Crystals that contain tellurium: band gaps

The table below lists band gaps for 16 crystals that contain tellurium, calculated with HSE06 in the unnamed code. The calculations used structures previously relaxed with PBEsol. The mean atomic mass is not a calculated result. It follows from the formula.

```
crystal              mean atomic mass (u)  band gap (eV)
MgZn4Te5 (R3m)                       92.4          2.400
Sc2Ag2TeSe3 (Fmm2)                   83.8          2.127
ZnPb3Te2Se2 (R3m)                   137.5          0.522
ScZn2Te3H (P-6m2)                    79.9          0.000
Cd5Te3Se2 (I-4m2)                   110.3          1.433
RbInTe2 (I4/mcm)                    113.9          1.819
GaCuTe2 (P4/mmm)                     97.1          0.000
ZnCdTeSe (R3m)                       96.1          1.695
ZnCd3Te4 (P-43m)                    114.1          1.762
CdCu2SnTe2S2 (Fmm2)                  84.7          0.534
ZnCd3HgTe5 (Cm)                     124.1          1.325
WTeO6 (Fm-3m)                        50.9          3.140
Cr3Te4 (C2/m)                        95.2          0.000
Mg4TeSe2S (P2/m)                     51.9          1.623
LiIn2CuTe4 (I-4)                    101.3          1.562
MoTeS (F-43m)                        85.2          0.000
```

Mean atomic mass does not follow band gap in any clear way across this table. These calculations do not show whether all of these crystals can be made. Some exist only on paper.